The table below lists the calculated electron affinity, band gap and ionisation energy of 6 films with (11-20) faces that contain platinum, obtained with HSE06@PBE in GPAW. Before these calculations, all structures were relaxed with a different method, PBEsol.

```
crystal,crystal structure,film,electron affinity (eV),band gap (eV),ionisation energy (eV)
CsKPtC2(11-20),–,"10 Å, Cs at the surface",0.91,1.71,2.616
Cs2PtC2(11-20),P-3m1,11.2 Å,0.98,1.68,2.658
RbKPtC2(11-20),–,"10 Å, Rb at the surface",1.14,1.58,2.719
K2PtC2(11-20),–,"10 Å, K at the surface",1.45,1.51,2.958
K4PdPt(11-20),R-3m,10.7 Å,1.98,1.21,3.188
KNaPtC2(11-20),–,"10 Å, Na at the surface",2.69,1.16,3.845
```

Of all entries, CsKPtC2(11-20) shows the largest band gap (1.71 eV), while KNaPtC2(11-20) shows the smallest (1.16 eV). Without a single exception, the crystals stand in opposite orders when ranked by band gap and by electron affinity.